Below we give the band gaps for 14 crystals that contain selenium, as calculated with PBEsol+D3(BJ) in GPAW. All calculations use structures that we first relax with HSE06+D3. We derive the mean atomic mass from each formula, independently of the calculations.

```
crystal,mean atomic mass (u),band gap (eV)
Bi3SbTe4Se2 (Pm),142,0.2
In2TeSe (P-3m1),109,0.2
InSe (R-3m),97,0.3
InSe (P-6m2),97,0.4
InSe (P6_3/mmc),97,0.4
SiSe2 (CdI2 type),62,0.5
As2Se3 (C2/m),77,0.5
In8Se5S3 (Cm),88,0.5
AlIn3Se4 (Cm),86,0.7
AlIn3Se4 (P1),86,0.7
GaSe (P-6m2),74,0.9
HgSe (Pnma),140,1.1
Se2C (Pbcn),57,2.4
H3SeC4 (P2_1/c),16,2.5
```

A larger band gap mostly goes with a lower mean atomic mass in this set. Compared with SiSe2, HgSe has a larger band gap (1.1 eV against 0.5 eV), yet a higher mean atomic mass (140 u against 62 u), contrary to the trend. Averaged over the 7 crystals that contain indium, the band gap is 0.5 eV. The other crystals give a mean of 1.2 eV.